We report here the volume per atom, formation energy and minimum direct gap of 9 crystals that contain bromine, as calculated at the PBEsol+D3(BJ) level in SIESTA.

| crystal | structure | volume per atom (Å³) | formation energy (eV/atom) | minimum direct gap (eV) |
|---|---|---|---|---|
| Ca2BrCl3 | P-6m2 | 33.330 | −2.3559 | 4.17 |
| Cd2BrCl3 | P-6m2 | 29.766 | −0.9278 | 0.84 |
| LiBiBr2Cl2 | Cmmm | 27.480 | −1.3380 | 2.68 |
| Mg2BrCl3 | P-6m2 | 26.436 | −1.7285 | 2.72 |
| In2PBr | Pmn2_1 | 25.352 | −0.3255 | 1.07 |
| Zn2BrCl3 | P-6m2 | 24.593 | −0.8821 | 0.71 |
| NaCdHBr2 | Pmmm | 21.110 | −1.0279 | 2.40 |
| NaMgHBr2 | Pmmm | 20.201 | −1.3412 | 4.10 |
| NaZnHBr2 | Pmmm | 18.789 | −0.9967 | 2.44 |

A larger minimum direct gap is, on the whole, accompanied by a lower formation energy. This tendency is not without exceptions. In2PBr has a larger minimum direct gap than Cd2BrCl3 (1.07 eV against 0.84 eV), yet its formation energy is higher (−0.3255 eV/atom against −0.9278 eV/atom).

At 4.17 eV, the minimum direct gap of Ca2BrCl3 is the largest in the set. The smallest value, 0.71 eV, belongs to Zn2BrCl3. The minimum direct gap of Ca2BrCl3 (4.17 eV) is close to that of NaMgHBr2 (4.10 eV), whereas their formation energies differ appreciably (−2.3559 eV/atom and −1.3412 eV/atom).